**Crystals that contain germanium: minimum direct gaps**

Listed: minimum direct gaps of 7 crystals that contain germanium, computed with HSE06@PBE in GPAW. Prior to these calculations, all structures had been relaxed with rev-vdW-DF2. The mean atomic mass is not a calculated result. It follows from the formula.

```
crystal	mean atomic mass (u)	minimum direct gap (eV)
TlGeF3 (P2_1/m)	66.8	4.433
Zn2Ge3Pb3O8 (P4mm)	68.6	2.214
GeSe2 (I-42d)	76.9	2.303
Ge2SbS2I3 (Cmcm)	89.0	1.361
Ge2SbSe2I3 (Cmcm)	100.7	1.512
Mg3GeO4 (C2/m)	26.2	3.072
Ge3SO6 (Cmcm)	34.6	3.969
```

At 4.433 eV, the minimum direct gap of TlGeF3 is the largest in the table. The smallest is that of Ge2SbS2I3, at 1.361 eV. A tendency is seen: as the minimum direct gap rises, the mean atomic mass mostly falls. Against this trend, the mean atomic mass of TlGeF3 (66.8 u) is higher than that of Mg3GeO4 (26.2 u), even though the minimum direct gap of TlGeF3 (4.433 eV) is larger than that of Mg3GeO4 (3.072 eV).